Calculations with PET-OMAD-S in UPET gave the longitudinal speed of sound, transverse speed of sound and shear modulus of 10 crystals that contain strontium, which are listed in the table.

| crystal | longitudinal speed of sound (km/s) | transverse speed of sound (km/s) | shear modulus (GPa) |
|---|---|---|---|
| SrCaAsI (Pmm2) | 2.836 | 0.99 | 3 |
| Ba3Sr (Fm-3m) | 2.088 | 1.20 | 5 |
| Sr4Hf4Pb4BiAs (P1) | 2.893 | 1.54 | 22 |
| Sr3PbTe4 (Pm-3m) | 3.267 | 1.86 | 20 |
| SrPbF4 (P4/mmm) | 4.163 | 2.00 | 25 |
| Sr3CaTe4 (Pm-3m) | 3.614 | 2.11 | 22 |
| SrAs2S6 (P-31m) | 4.564 | 2.22 | 17 |
| Sr4Te3S (Pm-3m) | 3.958 | 2.24 | 24 |
| BaSrAl8 (C2/m) | 4.889 | 2.51 | 21 |
| SrO (NiAs type) | 5.403 | 3.06 | 49 |

Across the table, the longitudinal speed of sound ranged from 2.088 km/s for Ba3Sr to 5.403 km/s for SrO. A higher transverse speed of sound tended to go with a higher longitudinal speed of sound. An exception appeared between Ba3Sr and SrCaAsI. The transverse speed of sound was 1.20 km/s for Ba3Sr and 0.99 km/s for SrCaAsI, but the longitudinal speed of sound was 2.088 km/s and 2.836 km/s, so the longitudinal speed of sound of Ba3Sr was lower.